### Calculated density of states near the Fermi level and Fermi velocity of crystals of space group Cmmm

The table below gives the density of states near the Fermi level and Fermi velocity of 13 crystals of space group Cmmm, as calculated with LDA in GPAW. Structural relaxation preceded these calculations and was carried out with PBEsol. The values of mean atomic mass are taken from the formula of each crystal and were not calculated.

```
crystal  mean atomic mass (u)  DOS within 0.2 eV of the Fermi level (states/eV per atom)  mean Fermi velocity (×10⁵ m/s)
TiNb                       70                                                       1.64                             3.8
AuPd3                     129                                                       1.49                             2.8
HfTa3                     180                                                       1.48                             3.8
TiW                       116                                                       1.36                             4.2
AgPd3                     107                                                       1.15                             3.3
FeCo                       57                                                       1.12                             3.3
Fe3Co                      57                                                       1.10                             2.9
TiMo3                      84                                                       0.88                             4.5
TiW3                      150                                                       0.78                             4.7
WMo3                      118                                                       0.61                             7.2
WMo                       140                                                       0.55                             7.7
TiNbGe2                    72                                                       0.54                             4.1
AlAg                       67                                                       0.27                            10.2
```

As a rule, the Fermi velocity and the density of states near the Fermi level move in opposite directions in this table, although individual crystals may depart from this. An exception is found in TiNb and Fe3Co. The Fermi velocity of TiNb is higher (3.8 ×10⁵ m/s against 2.9 ×10⁵ m/s), but its density of states near the Fermi level, at 1.64 states/eV per atom, is higher than that of Fe3Co, at 1.10 states/eV per atom.

Averaged over the 3 crystals that contain molybdenum, the Fermi velocity amounts to 6.5 ×10⁵ m/s. For the others, the average is 4.3 ×10⁵ m/s. The highest Fermi velocity in the table belongs to AlAg (10.2 ×10⁵ m/s). The lowest is that of AuPd3 (2.8 ×10⁵ m/s).